The table below lists the effective hole mass, volume per atom and band gap of 16 crystals that contain oxygen, all of which I calculated with LDA in CP2K.

```
crystal     structure  hole mass (mₑ)  volume per atom (Å³)  band gap (eV)
AlGaO3         I4/mcm             1.3                   9.1          0.640
ScAl3O6            Cm             2.1                   9.3          4.211
NaScO2           R-3m             1.0                  11.1          4.053
LaYGa2O6          R32             1.6                  11.1          3.892
LaYScAlO6          R3             1.8                  11.9          4.271
PbTiO3           P4mm             0.4                  12.1          1.524
Y2ScAlO6        P-6m2             1.3                  12.1          3.071
SnO2           P6_3mc             0.6                  12.2          1.355
TiSnO3           P4mm             0.4                  12.4          0.817
ScInSiSnO7         P1             3.2                  12.6          2.994
SiO2             Fddd             2.2                  13.4          7.092
Cd2BiSbO6          R3             2.1                  13.5          1.535
Na4PbO3            Cc             3.7                  16.2          2.087
SiO2               C2             4.8                  16.5          7.268
Y3BiSe2O4        Amm2             0.6                  16.9          1.630
CaAlAsO        P6_3mc             0.3                  17.8          2.087
```

Of the crystals listed, CaAlAsO has the largest volume per atom, 17.8 Å³, and AlGaO3 the smallest, 9.1 Å³. I find no clear connection between volume per atom and effective hole mass among these crystals. Compare TiSnO3 and ScInSiSnO7: similar volume per atom, 12.4 Å³ and 12.6 Å³, but distinctly different effective hole mass, 0.4 mₑ and 3.2 mₑ.